**Point defects in crystals that contain bismuth: distance to the site's neighbours, change in volume per atom and maximum gap near the Fermi level**

The table holds calculated distance to the site's neighbours, change in volume per atom and maximum gap near the Fermi level. It covers 6 point defects in crystals that contain bismuth. The method is PBE+D3(BJ), and the program is CP2K.

| crystal | crystal structure | defect | mean distance to neighbours (Å) | change in volume (%) | max. gap near the Fermi level (eV) |
|---|---|---|---|---|---|
| K3BiO3 | P2_13 | Cd-doped, cell of 28 atoms | 2.1117 | -1.5 | 2.4 |
| BiSb3Te5S | R3m | As-doped, cell of 40 atoms | 2.7939 | -1.4 | 0.3 |
| Bi2TeSe2 | R-3m | 25% As | 2.8328 | -2.2 | 0.4 |
| BiSbSe3 | Pnma | 12.5% Sn | 3.0234 | -0.4 | 0.6 |
| Bi5Sb3 | R3m | Pb-doped, cell of 32 atoms | 3.0845 | -0.2 | 0.2 |
| Ca4Bi2O | I4/mmm | 25% Te | 3.3000 | -1.0 | 1.0 |

The distances to the site's neighbours mostly follow the changes in volume per atom. A crystal with a larger change in volume per atom usually has a larger distance to the site's neighbours. Cd-doped K3BiO3 and Bi2TeSe2 with 25% As run against this tendency. The change in volume per atom of Cd-doped K3BiO3 is larger, at -1.5 % against -2.2 %. Yet its distance to the site's neighbours is smaller, at 2.1117 Å against 2.8328 Å. The distance to the site's neighbours ranges from 2.1117 Å for Cd-doped K3BiO3 to 3.3000 Å for Ca4Bi2O with 25% Te.